### Substitution energy, distance to the site's neighbours and density of states near the Fermi level of magnesium-doped crystals

The table lists the substitution energy, distance to the site's neighbours and density of states near the Fermi level of 11 magnesium-doped crystals. All values were calculated with r2SCAN in VASP 6.6.1.

```
crystal   crystal structure                      defect  substitution energy (eV)  mean distance to neighbours (Å)  DOS within 0.4 eV of the Fermi level (states/eV per atom)
Rh                      fcc  Mg-doped, cell of 27 atoms                    -0.697                             2.69                                                       1.33
Ta                      bcc  Mg-doped, cell of 32 atoms                     1.191                             2.90                                                       1.21
ScAg              CsCl type  Mg-doped, cell of 32 atoms                     0.467                             3.04                                                       0.85
TiWC                   P3m1  Mg-doped, cell of 27 atoms                     2.591                             2.22                                                       0.40
Si7Ge                  R-3m  Mg-doped, cell of 32 atoms                    -0.004                             2.69                                                       0.46
Na3In2Ag              Fd-3m  Mg-doped, cell of 24 atoms                     0.049                             3.01                                                       0.33
TiSb2                I4/mcm  Mg-doped, cell of 24 atoms                     1.395                             3.03                                                       0.43
ScAl2           cubic Laves  Mg-doped, cell of 24 atoms                     1.425                             3.19                                                       0.46
Si3C                    R3m  Mg-doped, cell of 28 atoms                    -1.350                             2.28                                                       0.13
Li2AgSn               F-43m  Mg-doped, cell of 32 atoms                    -0.059                             2.92                                                       0.24
TiSi                   Cmmm  Mg-doped, cell of 32 atoms                     1.551                             2.77                                                       0.55
```

There is no clear link between the substitution energy and the distance to the site's neighbours in these data. Split the table. The 3 crystals that contain silicon average 2.58 Å in distance to the site's neighbours. The others average 2.88 Å. The largest distance to the site's neighbours belongs to Mg-doped ScAl2, at 3.19 Å. The smallest distance to the site's neighbours belongs to Mg-doped TiWC, at 2.22 Å. Defect energies here are for neutral defects. Atoms are exchanged with the pure elements.